Electron affinity, ionisation energy and minimum direct gap of films with (11-20) faces

For 8 films with (11-20) faces, electron affinity, ionisation energy and minimum direct gap were computed at the LAK level with VASP, as listed below. Structures were relaxed beforehand with PBEsol.

```
crystal            crystal structure                    film  electron affinity (eV)  ionisation energy (eV)  minimum direct gap (eV)
MgGeN2(11-20)                   P3m1                   9.6 Å                    3.71                     5.1                      1.4
Pb3SeS2(11-20)                 P-3m1                   8.4 Å                    3.10                     4.8                      1.7
ScTlSe2(11-20)                  R-3m                   7.8 Å                    3.38                     5.0                      1.9
Ge2SnS3(11-20)                  P3m1                   3.8 Å                    3.64                     5.1                      1.7
MgO(11-20)                  P6_3/mmc                  10.5 Å                    2.03                     5.6                      3.6
Na2BiSbS4(11-20)                   –  8 Å, Sb at the surface                    2.82                     5.0                      2.4
Cd5Te2SeS2(11-20)                R3m                   4.3 Å                    3.46                     5.9                      2.4
Mg2ZnCdS4(11-20)                R-3m                   5.5 Å                    4.36                     4.8                      0.5
```

A larger electron affinity tends to go with a smaller minimum direct gap in this set. The trend breaks for Cd5Te2SeS2(11-20) and Pb3SeS2(11-20). Although the electron affinity of Cd5Te2SeS2(11-20) is larger, at 3.46 eV against 3.10 eV, its minimum direct gap of 2.4 eV is larger than the 1.7 eV of Pb3SeS2(11-20). Of all entries, MgO(11-20) reaches the largest minimum direct gap (3.6 eV), while Mg2ZnCdS4(11-20) has the smallest (0.5 eV).